Results for crystals of space group Fmm2: net spin moment per atom and density of states near the Fermi level

Calculations with PBEsol in Quantum ESPRESSO 7.5 give the net spin moment per atom and density of states near the Fermi level for each of the 10 crystals of space group Fmm2 in the table.

| crystal | net moment per atom (μB) | DOS within 0.2 eV of the Fermi level (states/eV per atom) |
|---|---|---|
| FeCo2NiB2 | 0.709 | 1.017 |
| CoNi3B2 | 0.141 | 0.698 |
| FeCoNi2B2 | 0.477 | 0.912 |
| MgVAs | 0.262 | 0.983 |
| Tl2OsBr3Cl3 | 0.222 | 0.491 |
| MnFeCo2Ni | 1.520 | 1.418 |
| MnFe2Co2 | 1.949 | 1.252 |
| Li2VSe2 | 0.600 | 0.533 |
| MnCoNi2B2 | 0.417 | 0.846 |
| CoNi2PtB2 | 0.163 | 0.601 |

No crystal in the table has a density of states near the Fermi level above that of MnFeCo2Ni, which is 1.418 states/eV per atom, and none has one below that of Tl2OsBr3Cl3, which is 0.491 states/eV per atom. The density of states near the Fermi level mostly follows the net spin moment per atom: crystals with a larger net spin moment per atom generally show a higher density of states near the Fermi level.

An exception can be seen in Li2VSe2 and MgVAs. With a net spin moment per atom of 0.600 μB against 0.262 μB, Li2VSe2 has the larger net spin moment per atom, and still its density of states near the Fermi level is lower: 0.533 states/eV per atom against 0.983 states/eV per atom for MgVAs. Tl2OsBr3Cl3 and CoNi3B2 also go against the tendency. The net spin moment per atom of Tl2OsBr3Cl3 is larger, 0.222 μB compared with 0.141 μB, but its density of states near the Fermi level is lower, with 0.491 states/eV per atom against 0.698 states/eV per atom for CoNi3B2. The 4 crystals that contain iron have a mean density of states near the Fermi level of 1.150 states/eV per atom. For the others, the mean is 0.692 states/eV per atom.